Lattice parameter a and Debye temperature for a set of crystals with the cubic perovskite structure

This entry collects 8 crystals with the cubic perovskite structure. For each one, the lattice parameter a and Debye temperature were calculated with PET-MAD-S 1.6, and the runs were done in UPET.

| crystal | a (Å) | elastic Debye temperature (K) |
|---|---|---|
| RbMgF3 | 4.06 | 482.2 |
| ZnTlF3 | 4.12 | 281.8 |
| CsCdCl3 | 5.25 | 221.7 |
| MgAgF3 | 3.91 | 417.9 |
| RbHgCl3 | 5.29 | 181.6 |
| KMgF3 | 3.98 | 580.8 |
| NaMgF3 | 3.89 | 589.9 |
| LiSrH3 | 3.80 | 584.5 |

The lattice parameter a spans a range from 3.80 Å for LiSrH3 up to 5.29 Å for RbHgCl3, which mark the smallest and largest values in the set. Crystals with a larger lattice parameter a tend to have a lower Debye temperature, though the trend has exceptions. There are exceptions, RbMgF3 among them. Its lattice parameter a (4.06 Å) is larger than that of MgAgF3 (3.91 Å), while its Debye temperature (482.2 K) is higher than that of MgAgF3 (417.9 K). A mean lattice parameter a of 3.99 Å is found for the 5 crystals that contain fluorine, against 4.78 Å for the remaining ones.